Computed density, formation energy and volume per atom of selected crystals of four elements

This table holds calculated density, formation energy and volume per atom for 9 crystals of four elements. The calculations were done in VASP at the PBEsol level. Unlike the other columns, the mean atomic mass is taken from the formula, not from the calculations.

| crystal | structure | density (g/cm³) | formation energy (eV/atom) | volume per atom (Å³) | mean atomic mass (u) |
|---|---|---|---|---|---|
| TiTa4WC6 | P3m1 | 13.317 | -0.5846 | 10.68 | 85.6 |
| Sr3Hf2TaO9 | P4/mmm | 7.751 | -3.2989 | 13.49 | 63.0 |
| La2TiCuO6 | Fm-3m | 6.842 | -2.8061 | 11.78 | 48.5 |
| Sr2RuPbO6 | P4/mmm | 6.975 | -1.7387 | 13.80 | 58.0 |
| FeCo2PdB4 | Pm | 8.188 | -0.3372 | 8.20 | 40.4 |
| CoNi2IrSi4 | Pm | 8.064 | -0.6337 | 12.38 | 60.1 |
| TiTaNbN3 | P-62m | 9.270 | -1.4942 | 10.86 | 60.6 |
| MgInPO5 | P2_1/c | 4.055 | -2.2774 | 12.80 | 31.3 |
| Mg2GaAgTe4 | I-42m | 4.841 | -0.5092 | 31.58 | 92.1 |

The largest volume per atom in the table belongs to Mg2GaAgTe4, at 31.58 Å³. The smallest belongs to FeCo2PdB4, at 8.20 Å³. On the whole, a larger volume per atom goes together with a lower density in this table. One exception is Sr3Hf2TaO9. Its volume per atom is larger than that of La2TiCuO6 (13.49 Å³ against 11.78 Å³), and still its density, at 7.751 g/cm³, is higher than that of La2TiCuO6, at 6.842 g/cm³. Density equals mean atomic mass over volume per atom. For Sr3Hf2TaO9 the volume per atom is larger than for La2TiCuO6, yet its atoms are heavier on average (63.0 u against 48.5 u), and this is why Sr3Hf2TaO9 ends up the denser of the two. Another such case is Sr2RuPbO6 compared with MgInPO5. The volume per atom of Sr2RuPbO6, 13.80 Å³, is larger than the 12.80 Å³ found for MgInPO5, yet the density of Sr2RuPbO6 (6.975 g/cm³) is higher than that of MgInPO5 (4.055 g/cm³). Why is Sr2RuPbO6 denser than MgInPO5 when its volume per atom is larger? Density is the mean atomic mass divided by the volume per atom, and the mean atomic mass of Sr2RuPbO6 is 58.0 u, compared with 31.3 u for MgInPO5. The heavier atoms more than make up for the larger volume. With a volume per atom of 10.68 Å³ for TiTa4WC6 and 10.86 Å³ for TiTaNbN3, the two are almost equal in volume per atom. Their density, however, differs clearly: 13.317 g/cm³ against 9.270 g/cm³.